**Table of band gaps for crystals that contain phosphorus**

This table holds calculated values of the band gaps for 11 crystals that contain phosphorus. The calculations were done in VASP at the HSE03 level. The crystal structures were not relaxed with the same method. That step had already been done with PBE. The mean atomic mass follows from the formula and does not depend on the calculations.

| crystal | band gap (eV) | mean atomic mass (u) |
|---|---|---|
| Zn2P2O7 (C2/m) | 5.310 | 27.7 |
| AlP (P6_3/mmc) | 0.000 | 29.0 |
| AlP (WC type) | 0.000 | 29.0 |
| Al4AsP2N (Pm) | 0.000 | 32.4 |
| AsPS4 (I-4) | 1.343 | 39.0 |
| Al3As2P (Imm2) | 1.995 | 43.6 |
| CoAgP4 (P2_1/c) | 0.000 | 48.4 |
| Al2SbP (P3m1) | 0.687 | 51.7 |
| P2Te (P6_3/mmc) | 0.000 | 63.2 |
| GaInAsP (Pm) | 0.768 | 72.6 |
| In4As3P (Cm) | 0.225 | 89.4 |

In this table, the band gap and the mean atomic mass show no clear relation to each other.